Data for crystals of space group Pm-3n: lattice parameter a and density

I used VASP with LAK to calculate the lattice parameter a and density of 6 crystals of space group Pm-3n. The table collects the results. I did not calculate the mean atomic mass. It follows directly from the formula of each crystal.

```
crystal,a (Å),mean atomic mass (u),density (g/cm³)
Nb3Sn,5.41,99.36,8.36
Nb3Pb,5.46,121.48,9.94
V3Si,4.74,45.23,5.66
Nb3Ge,5.25,87.84,8.07
Ta3Sb,5.34,166.15,14.53
Ti3Ag,5.20,62.87,5.93
```

The lattice parameter a ranges from 4.74 Å for V3Si to 5.46 Å for Nb3Pb. I find that a larger lattice parameter a usually goes with a higher mean atomic mass here. The tendency does not hold for Nb3Sn and Ta3Sb. The lattice parameter a of Nb3Sn is larger (5.41 Å against 5.34 Å), but its mean atomic mass (99.36 u) is lower than that of Ta3Sb (166.15 u). A mean lattice parameter a of 5.37 Å is found for the 3 crystals that contain niobium, against 5.09 Å for the remaining ones. For Nb3Ge 5.25 Å, Nb3Sn 5.41 Å, Nb3Pb 5.46 Å, I find the lattice parameter a rising with each step down the group.